This table gives calculated change in volume per atom, substitution energy and distance to the site's neighbours for 13 zirconium-doped crystals that contain oxygen. The calculations used PBEsol and were run in the unnamed plane-wave code.

| crystal | crystal structure | defect | change in volume (%) | substitution energy (eV) | mean distance to neighbours (Å) |
|---|---|---|---|---|---|
| SrHfO3 | I4/mcm | Zr-doped, cell of 40 atoms | 0.2 | 0.246 | 2.0813 |
| ScTaO4 | Pnc2 | Zr-doped, cell of 24 atoms | 0.6 | 1.399 | 2.0980 |
| Mg3Nb6O11 | P-3m1 | Zr-doped, cell of 40 atoms | 0.6 | -0.684 | 2.1535 |
| MgTaNbO6 | P-42_1m | Zr-doped, cell of 36 atoms | 1.3 | 0.308 | 2.0777 |
| KNbO3 | Amm2 | Zr-doped, cell of 40 atoms | 1.3 | 0.384 | 2.0874 |
| TiZnO3 | R3c | Zr-doped, cell of 40 atoms | 1.8 | -0.657 | 2.0185 |
| Sr3Ti2O7 | I4/mmm | Zr-doped, cell of 48 atoms | 2.0 | 0.007 | 2.0405 |
| Ba2TiRuO6 | Fm-3m | Zr-doped, cell of 40 atoms | 2.1 | -0.599 | 2.0508 |
| BaRuO3 | P6_3/mmc | Zr-doped, cell of 40 atoms | 2.2 | -6.690 | 2.0813 |
| Al3GaO6 | R3 | Zr-doped, cell of 40 atoms | 2.7 | -0.453 | 2.1272 |
| BiFeO3 | R3c | Zr-doped, cell of 40 atoms | 2.9 | -5.117 | 2.0840 |
| NaTiO2 | R3m | Zr-doped, cell of 28 atoms | 3.0 | -0.026 | 2.1082 |
| Al3InO6 | R3 | Zr-doped, cell of 40 atoms | 3.9 | 1.618 | 2.0780 |

In this set, the substitution energy and the change in volume per atom seem to vary independently of each other. The highest substitution energy belongs to Zr-doped Al3InO6 (1.618 eV), the lowest substitution energy to Zr-doped BaRuO3 (-6.690 eV).